For 7 crystals of space group C2/m, the minimum direct gaps were calculated with G0W0@PBE in VASP 6.6.1. The values are given below. Relaxation of the structures had been done with r2SCAN+D3(BJ) in advance. The mean atomic mass requires no calculation beyond the formula.

```
crystal   mean atomic mass (u)  minimum direct gap (eV)
SnH4N2F2                  21.0                    5.628
NbS2Cl2                   45.6                    2.584
AlSe                      53.0                    3.185
ZrSn2S6                   57.9                    1.870
InSe                      96.9                    1.826
TeBr                     103.8                    1.663
TeI                      127.2                    1.565
```

Of all entries, the minimum direct gap is largest for SnH4N2F2, at 5.628 eV, and smallest for TeI, at 1.565 eV. As a rule, the mean atomic mass falls as the minimum direct gap rises in this table. Against the tendency, the mean atomic mass of AlSe is higher than that of NbS2Cl2 (53.0 u against 45.6 u), although AlSe has the larger minimum direct gap (3.185 eV against 2.584 eV).